## Young's modulus, bulk modulus and minimum optical phonon frequency of crystals of space group Pmm2

Listed below are 10 crystals of space group Pmm2 with their Young's modulus, bulk modulus and minimum optical phonon frequency, each worked out in MACE 0.3.16 with MACE-MPA-0.

| crystal | Young's modulus (GPa) | bulk modulus (GPa) | min. optical phonon at Γ (cm⁻¹) |
|---|---|---|---|
| Mg2CdPb | 22 | 35.8 | 42.3 |
| Ag3Pd3Sn2 | 67 | 91.1 | 49.0 |
| Ti3NbO8 | 70 | 98.3 | 28.1 |
| Al8AsP7 | 114 | 95.6 | 90.9 |
| Ni3Si2Ge | 168 | 167.4 | 68.5 |
| AlCuRu2 | 202 | 207.2 | 84.8 |
| NiIrW2 | 314 | 309.4 | 69.4 |
| TaReMo2P4 | 319 | 261.5 | 63.2 |
| WSi3O8 | 363 | 253.2 | 100.3 |
| V2W2CN3 | 425 | 403.6 | 99.7 |

A higher minimum optical phonon frequency mostly goes with a higher Young's modulus here, although the trend is not strict. Al8AsP7 goes against this: its minimum optical phonon frequency is higher than that of TaReMo2P4 (90.9 cm⁻¹ against 63.2 cm⁻¹), yet its Young's modulus is lower (114 GPa against 319 GPa). The mean minimum optical phonon frequency is 89.8 cm⁻¹ among the 3 crystals that contain tungsten, compared with 61.0 cm⁻¹ among the rest. No crystal here goes above the minimum optical phonon frequency of WSi3O8, which is 100.3 cm⁻¹, or below that of Ti3NbO8, which is 28.1 cm⁻¹.